# Maximum atomic spin moment, ionisation energy and surface energy of films that contain gadolinium

10 films that contain gadolinium, maximum atomic spin moment, ionisation energy and surface energy. All values calculated with PBEsol in VASP.

\begin{tabular}{lrrrrr}
\hline
crystal & crystal structure & film & max. spin moment of an atom (μB) & ionisation energy (eV) & surface energy (J/m²) \\
\hline
GdCl3(0001) & P6\_3/m & 4.0 Å & 6.78 & 8.148 & 0.1 \\
RbGdSe2(11-20) & R-3m & 4.2 Å & 6.80 & 5.020 & 0.5 \\
RbGdS2(11-20) & R-3m & 8.1 Å & 6.79 & 4.382 & 0.6 \\
KGdS2(11-20) & R-3m & 8.1 Å & 6.78 & 4.539 & 0.7 \\
KGdO2(11-20) & R-3m & 3.5 Å & 6.76 & 3.367 & 0.9 \\
LaGdO3(11-20) & P3m1 & 7.6 Å & 6.77 & 4.068 & 1.1 \\
Gd2O3(0001) & R-3c & 7.5 Å & 6.78 & 3.280 & 1.4 \\
GdScO3(001) & Pnma & 10.9 Å & 6.78 & 5.584 & 1.4 \\
GdN(110) & rock salt & 7.0 Å & 6.79 & 2.174 & 1.9 \\
GdY2N3(11-20) & P-3m1 & 6.9 Å & 6.78 & 2.601 & 2.1 \\
\hline
\end{tabular}

The surface energy of GdY2N3(11-20), 2.1 J/m², is the highest in the table. That of GdCl3(0001), 0.1 J/m², is the lowest. The table shows a tendency toward a lower surface energy in crystals with a higher ionisation energy. The tendency does not hold for GdScO3(001) and RbGdS2(11-20). Although the ionisation energy of GdScO3(001) (5.584 eV) is higher than that of RbGdS2(11-20) (4.382 eV), its surface energy (1.4 J/m²) is higher than that of RbGdS2(11-20) (0.6 J/m²).